Here are the calculated volume per atom, shear modulus and minimum optical phonon frequency of 7 crystals that contain tellurium. Method: PBEsol, run in VASP.

\begin{tabular}{lrrrr}
\hline
crystal & structure & volume per atom (Å³) & shear modulus (GPa) & min. optical phonon at Γ (cm⁻¹) \\
\hline
Cs2HgTe & Heusler & 42.62 & 6.9 & 29.8 \\
K4SnTe4 & P-43m & 40.39 & 5.7 & 20.8 \\
Tl2CdTe4 & I-4 & 34.97 & 12.6 & 36.6 \\
MgZnHg3Te5 & Imm2 & 32.95 & 14.4 & 19.1 \\
AlCd2AgTe4 & I-42m & 32.04 & 15.6 & 32.9 \\
AlCuTe2 & I-42d & 26.91 & 25.3 & 54.9 \\
Al2TeC & P-4m2 & 18.65 & 41.0 & 140.0 \\
\hline
\end{tabular}

Crystals with a higher shear modulus mostly have a smaller volume per atom. Cs2HgTe is an exception. Its shear modulus is higher than that of K4SnTe4 (6.9 GPa against 5.7 GPa), but its volume per atom is larger (42.62 Å³ against 40.39 Å³). The mean shear modulus is 27.3 GPa for the 3 crystals that contain aluminium and 9.9 GPa for the rest.